**Results for single layers: ionisation energy, minimum direct gap, electron affinity and mean nearest-neighbour distance**

Each of the 11 single layers in the table was calculated with LAK in VASP 6.6.1, and the rows give the resulting ionisation energy, minimum direct gap, electron affinity and mean nearest-neighbour distance.

```
crystal,ionisation energy (eV),minimum direct gap (eV),electron affinity (eV),mean nearest-neighbour distance (Å)
Sb2Te3,5.13,1.0,4.3,3.09
BiBr3,7.65,3.6,4.2,2.91
InTe,5.57,1.7,3.9,2.89
AgBiCl4,6.89,2.2,4.7,2.74
InSe,6.19,1.9,4.4,2.69
LiBiCl4,7.94,3.7,4.6,2.66
InS,6.61,2.2,4.5,2.55
LiBr,7.81,6.3,1.6,2.51
ZnCl2,8.39,5.5,2.9,2.48
AlSe,5.33,3.1,3.3,2.46
HfO2,8.27,5.8,2.7,2.10
```

The minimum direct gap and the ionisation energy move mostly in the same direction: a larger minimum direct gap usually goes with a higher ionisation energy. Compare LiBr with ZnCl2: although LiBr has the larger minimum direct gap, 6.3 eV as opposed to 5.5 eV, its ionisation energy (7.81 eV) is lower than that of ZnCl2 (8.39 eV). Of all crystals in the table, LiBr has the largest minimum direct gap, at 6.3 eV, and Sb2Te3 the smallest, at 1.0 eV.